### Calculated volume per atom, Young's modulus and maximum zone-centre phonon frequency without LO shift of crystals that contain palladium

The volume per atom, Young's modulus and maximum zone-centre phonon frequency without LO shift of 13 crystals that contain palladium are listed in the table below. All values were calculated at the SevenNet-0 level with SevenNet 0.13.0.

| crystal | structure | volume per atom (Å³) | Young's modulus (GPa) | max. phonon at Γ, no LO shift (cm⁻¹) |
|---|---|---|---|---|
| PdTe | NiAs type | 22.244 | 19 | 101.5 |
| NiAg4PdSn2 | Pm | 17.662 | 33 | 165.7 |
| NaPd4Sb2 | R-3m | 20.258 | 36 | 171.1 |
| Co2PdPt | Pmmm | 13.476 | 171 | 179.8 |
| PdPt2RuGe4 | Pm | 16.536 | 73 | 204.6 |
| NiPd2PtGe4 | Pm | 15.861 | 57 | 215.7 |
| FePd | NiAs type | 13.982 | 126 | 235.7 |
| Nb3CoPd2Ge3 | Amm2 | 15.648 | 93 | 239.9 |
| Co2CuPd | P4mm | 12.295 | 140 | 240.6 |
| Pd4SiGe | Pmn2_1 | 15.047 | 58 | 310.5 |
| PdPtSi2 | Pmn2_1 | 15.241 | 81 | 325.6 |
| Co2PdSi6 | P-3m1 | 13.935 | 58 | 410.0 |
| ZnPdO2 | Pmna | 12.678 | 79 | 546.6 |

A tendency for the volume per atom to be smaller in crystals whose Young's modulus is higher can be seen in the table. An exception is found for Nb3CoPd2Ge3 and Co2PdSi6. The Young's modulus of Nb3CoPd2Ge3 is higher (93 GPa against 58 GPa), yet its volume per atom is larger (15.648 Å³ against 13.935 Å³). Likewise, FePd has a higher Young's modulus than ZnPdO2 (126 GPa and 79 GPa, respectively), yet the volume per atom of FePd is larger (13.982 Å³ compared with 12.678 Å³). The largest volume per atom in the table is found for PdTe (22.244 Å³), and the smallest for Co2CuPd (12.295 Å³).